Results for single layers: band gap, electron affinity and ionisation energy

Calculations with r2SCAN in VASP 6.6.1 gave the band gap, electron affinity and ionisation energy of the 12 single layers listed here.

```
crystal        band gap (eV)  electron affinity (eV)  ionisation energy (eV)
CuI                    2.616                   2.342                    4.96
WMoTe3S                1.120                   3.914                    5.03
W3Te2S4                1.570                   3.682                    5.25
Bi2Sb4Te9              0.922                   4.348                    5.27
Bi2Sb4Te6Se3           0.814                   4.542                    5.36
Sc2Sn2S5               0.316                   5.436                    5.75
Al4GaInTe3Se3          2.162                   3.616                    5.78
Sn3Te2S4               1.083                   5.152                    6.24
P                      2.157                   4.243                    6.40
PbO2                   1.674                   6.890                    8.56
GeSnO4                 3.554                   5.213                    8.77
CdF2                   4.572                   4.566                    9.14
```

As a tendency, the electron affinity was larger for crystals with a higher ionisation energy. Al4GaInTe3Se3 and Bi2Sb4Te9 did not follow this tendency. Al4GaInTe3Se3 had the higher ionisation energy of the two (5.78 eV against 5.27 eV), but its electron affinity of 3.616 eV was smaller than the 4.348 eV of Bi2Sb4Te9. Of the entries, 3 contain tin. Their mean electron affinity was 5.267 eV, compared with 4.238 eV for the others.